A comparison of minimum direct gap, maximum zone-centre phonon frequency without LO shift and minimum optical phonon frequency among crystals that contain nitrogen

This section collects the minimum direct gap, maximum zone-centre phonon frequency without LO shift and minimum optical phonon frequency of 10 crystals that contain nitrogen. Every value was obtained from PBEsol calculations carried out in GPAW 26.7.0.

| crystal | structure | minimum direct gap (eV) | max. phonon at Γ, no LO shift (cm⁻¹) | min. optical phonon at Γ (cm⁻¹) |
|---|---|---|---|---|
| MgBe2N2 | P-3m1 | 5.0 | 786.72 | 323 |
| Mg4HfN4 | P-43m | 2.7 | 679.00 | 201 |
| Zr2N2O | I4/mmm | 1.9 | 738.69 | 164 |
| Sc2InN3 | Immm | 1.6 | 550.54 | 137 |
| Ti2N2O | I4/mmm | 1.0 | 771.54 | 199 |
| Cu4BrN | P-43m | 0.9 | 709.89 | -45 |
| ScIn3N4 | P3m1 | 0.6 | 613.42 | 66 |
| Ba2ZnN2 | I4/mmm | 0.4 | 644.73 | 79 |
| Sn3N4 | I-43d | 0.3 | 703.58 | 74 |
| Sn3N4 | P6_3/m | 0.1 | 763.47 | 35 |

The minimum direct gap ranges from 0.1 eV for Sn3N4 (P6_3/m) to 5.0 eV for MgBe2N2. In these crystals, a higher minimum optical phonon frequency generally goes along with a larger minimum direct gap. Comparing Sn3N4 (I-43d) with Cu4BrN shows a departure from the tendency: Sn3N4 (I-43d) has the higher minimum optical phonon frequency (74 cm⁻¹ versus -45 cm⁻¹) but the smaller minimum direct gap (0.3 eV versus 0.9 eV). Where the table gives a phonon frequency below zero, this is an imaginary frequency rather than a real one. It tells us that the structure, as given, is not stable.